# Computed shear modulus, density of states near the Fermi level and mean nearest-neighbour distance for crystals of four elements

Below are 9 crystals of four elements. For each one the table gives the shear modulus, density of states near the Fermi level and mean nearest-neighbour distance, as calculated with vdW-DF-cx in SIESTA.

```
crystal     structure  shear modulus (GPa)  DOS within 0.2 eV of the Fermi level (states/eV per atom)  mean nearest-neighbour distance (Å)
YPbPS          P4/mmm                43.49                                                      0.064                               2.8860
LiMgAuSn        F-43m                17.71                                                      0.178                               2.8913
RbSr3AsSe2     P4/mmm                18.18                                                      0.195                               3.0752
BaSrNb2O6       Fm-3m                97.19                                                      0.251                               2.2004
BaCaNb2O6       Fm-3m                91.01                                                      0.252                               2.1915
LiMgPdSn        F-43m                38.47                                                      0.270                               2.8138
LiMgPtSn        F-43m                42.33                                                      0.273                               2.8088
BaNb2PbO6       Fm-3m                73.73                                                      0.321                               2.2069
LiYAgP2          Pmmm                30.63                                                      0.451                               2.5410
```

Crystals with a higher shear modulus tend to have a smaller mean nearest-neighbour distance, though there are exceptions. Exceptions exist. For YPbPS, the shear modulus is 43.49 GPa and the mean nearest-neighbour distance 2.8860 Å, for LiYAgP2 they are 30.63 GPa and 2.5410 Å, so the shear modulus of YPbPS is higher while its mean nearest-neighbour distance is larger. The 3 crystals that contain barium have a mean shear modulus of 87.31 GPa. The rest average 31.80 GPa.